Calculated volume per atom and density of states near the Fermi level of crystals that contain aluminium

For 21 crystals that contain aluminium, the volume per atom and density of states near the Fermi level given below were calculated with PBEsol using VASP. The column for mean atomic mass reflects only the formula of each crystal, not any calculated property.

| crystal | mean atomic mass (u) | volume per atom (Å³) | DOS within 0.2 eV of the Fermi level (states/eV per atom) |
|---|---|---|---|
| Al2Cd4AuIr (R3m) | 112 | 19.297 | 0.36 |
| AlIn3BiAs3 (R3m) | 101 | 29.051 | 0.10 |
| Ta2AlC (R-3m) | 100 | 14.426 | 0.65 |
| Al2CuPtRu2 (P-4m2) | 86 | 16.081 | 1.14 |
| Zr4AlGe (P-6m2) | 77 | 19.412 | 0.75 |
| AlCuPd2 (Heusler) | 76 | 13.411 | 0.42 |
| AlGaInAs3 (I4mm) | 73 | 21.268 | 0.34 |
| Nb2Al (P6_3/mmc) | 71 | 16.796 | 0.74 |
| AlAg (P4/nmm) | 67 | 16.234 | 0.38 |
| AlAg (Fd-3m) | 67 | 16.683 | 0.46 |
| ZnAlPd (half-Heusler) | 66 | 16.807 | 0.40 |
| LaAl2 (Cmmm) | 64 | 22.650 | 0.64 |
| Al4Pt (I4/m) | 61 | 15.152 | 0.38 |
| HfAlC2 (P4/mmm) | 57 | 11.246 | 0.59 |
| Al2NiRu (P2_1) | 53 | 12.969 | 0.48 |
| ZnAl (CsCl type) | 46 | 15.589 | 0.36 |
| Al3CoNi2 (P4/mmm) | 43 | 11.578 | 0.49 |
| Cr2AlC (P6_3/mmc) | 36 | 10.788 | 0.81 |
| AlFeAs2O6 (C2/m) | 33 | 10.713 | 0.30 |
| Al2B3SbN4 (Cm) | 26 | 10.158 | 0.14 |
| MgAlB2C2 (Pmm2) | 16 | 10.551 | 0.19 |

- A higher mean atomic mass tends to go with a larger volume per atom, although not in every case.
- Take Ta2AlC and LaAl2. The mean atomic mass of Ta2AlC is higher, 100 u against 64 u, but its volume per atom, 14.426 Å³, is smaller than that of LaAl2, 22.650 Å³.
- The volume per atom is largest for AlIn3BiAs3, with 29.051 Å³, and smallest for Al2B3SbN4, with 10.158 Å³.
- The mean atomic mass hardly distinguishes AlIn3BiAs3 from Ta2AlC, at 101 u and 100 u, whereas the volume per atom differs clearly: 29.051 Å³ against 14.426 Å³.
- Of the entries, 3 contain arsenic. Their volume per atom averages 20.344 Å³, against 14.990 Å³ for the others.